Table of volume per atom and formation energy for crystals of space group R3

The following table holds calculated volume per atom and formation energy for 17 crystals of space group R3. The calculations used r2SCAN and were run in GPAW. The mean atomic mass is not a result of the calculations but follows directly from the formula.

\begin{tabular}{lrrr}
\hline
crystal & mean atomic mass (u) & volume per atom (Å³) & formation energy (eV/atom) \\
\hline
Nb3AlPtMo3 & 98.6 & 16.3 & -0.28 \\
Ru4Si3Pb & 87.0 & 14.7 & -0.23 \\
LuYAl2O6 & 41.4 & 11.2 & -3.38 \\
Pd3PtSi4 & 78.3 & 14.6 & -0.30 \\
TiCo2SnO6 & 38.0 & 10.8 & -1.96 \\
Ge4P5N3 & 40.6 & 14.0 & 0.28 \\
Ru4Si3Sn & 75.9 & 14.2 & -0.41 \\
TaWMoN3 & 83.8 & 10.3 & -0.64 \\
In6Ni2CuAg3Au3 & 119.0 & 19.3 & -0.08 \\
ZnCuSn2O6 & 46.2 & 11.3 & -1.48 \\
Ru3MoGe4 & 86.2 & 14.5 & -0.21 \\
Nb3AlPtW3 & 131.5 & 16.4 & -0.17 \\
Ge4P7N & 43.4 & 16.6 & 0.17 \\
Ge5Sn3 & 89.9 & 24.9 & 0.21 \\
CsKPbH6O6 & 32.1 & 12.1 & -1.25 \\
Ru4Si3Ge & 70.1 & 13.4 & -0.54 \\
NbV3W2C3 & 72.2 & 11.9 & -0.44 \\
\hline
\end{tabular}

The volume per atom and the formation energy mostly rise together: crystals with a larger volume per atom usually show a higher formation energy. Nb3AlPtMo3 and Ge4P5N3 depart from this pattern. The volume per atom is larger for Nb3AlPtMo3 (16.3 Å³) than for Ge4P5N3 (14.0 Å³), yet the formation energy of Nb3AlPtMo3, at -0.28 eV/atom, is lower than the 0.28 eV/atom found for Ge4P5N3.